I calculated the density and mean nearest-neighbour distance for 9 crystals of four elements with optB88-vdW, using SIESTA 5.4.2, and list the results below. I did not calculate the mean atomic mass. It follows from the chemical formula.

```json
[
  {"crystal": "Cu2HgSiO4 (Pmn2_1)", "density (g/cm³)": 7.085, "mean nearest-neighbour distance (Å)": 1.8314, "mean atomic mass (u)": 52.47},
  {"crystal": "SrZrAl2O6 (R32)", "density (g/cm³)": 5.196, "mean nearest-neighbour distance (Å)": 1.9759, "mean atomic mass (u)": 32.88},
  {"crystal": "Sr2NbInO6 (Fm-3m)", "density (g/cm³)": 5.667, "mean nearest-neighbour distance (Å)": 2.1867, "mean atomic mass (u)": 47.90},
  {"crystal": "Ba2TaBiO6 (R-3)", "density (g/cm³)": 7.808, "mean nearest-neighbour distance (Å)": 2.1897, "mean atomic mass (u)": 76.06},
  {"crystal": "Sr2HfPbO6 (Fm-3m)", "density (g/cm³)": 7.315, "mean nearest-neighbour distance (Å)": 2.2469, "mean atomic mass (u)": 65.69},
  {"crystal": "Ba2HfPbO6 (Fm-3m)", "density (g/cm³)": 8.059, "mean nearest-neighbour distance (Å)": 2.2755, "mean atomic mass (u)": 75.63},
  {"crystal": "Si3Ge4Pb2C (Cm)", "density (g/cm³)": 5.913, "mean nearest-neighbour distance (Å)": 2.4102, "mean atomic mass (u)": 80.12},
  {"crystal": "Cd4TeSe2S (Pmm2)", "density (g/cm³)": 5.274, "mean nearest-neighbour distance (Å)": 2.6711, "mean atomic mass (u)": 95.91},
  {"crystal": "LaAlAu3Si (P2/m)", "density (g/cm³)": 10.738, "mean nearest-neighbour distance (Å)": 2.7976, "mean atomic mass (u)": 130.81}
]
```

The mean nearest-neighbour distance is largest for LaAlAu3Si and smallest for Cu2HgSiO4. I see a general tendency for mean nearest-neighbour distance and mean atomic mass to increase together. SrZrAl2O6 and Cu2HgSiO4 go against this: SrZrAl2O6 has the larger mean nearest-neighbour distance of the two (1.9759 Å against 1.8314 Å), yet its mean atomic mass is lower (32.88 u against 52.47 u).